## Calculated change in volume per atom and distance to the site's neighbours for point defects in crystals that contain indium

For 8 point defects in crystals that contain indium, the change in volume per atom and distance to the site's neighbours were calculated with SevenNet-0+D3(BJ) using SevenNet, and the results are given below.

| crystal | crystal structure | defect | change in volume (%) | mean distance to neighbours (Å) |
|---|---|---|---|---|
| InSb | wurtzite | 12.5% Pb | 2.096 | 2.963 |
| GaInTeSe | R3m | I-doped, +1% biaxial strain in the (0001) plane, cell of 28 atoms | 1.775 | 2.894 |
| Ga3InTe4 | P3m1 | Bi-doped, cell of 32 atoms | 0.880 | 2.865 |
| GaInSb2 | P-4m2 | 25% Cd | -0.874 | 2.779 |
| In3AgP2Te2 | P-4m2 | Ge-doped, cell of 32 atoms | 0.926 | 2.601 |
| ScIn3N4 | Pm-3m | Hg-doped, cell of 32 atoms | 1.637 | 2.483 |
| GaInS2 | P-3m1 | 25% Zn, +0.75% biaxial strain in the (0001) plane | -1.412 | 2.350 |
| InF3 | R-3c | 12.5% Sn | -3.602 | 2.018 |

A larger distance to the site's neighbours generally went together with a larger change in volume per atom. One exception was Bi-doped Ga3InTe4: its distance to the site's neighbours was larger than that of Hg-doped ScIn3N4 (2.865 Å against 2.483 Å), yet its change in volume per atom was smaller (0.880 % against 1.637 %). The calculated change in volume per atom was largest for InSb with 12.5% Pb (2.096 %) and smallest for InF3 with 12.5% Sn (-3.602 %).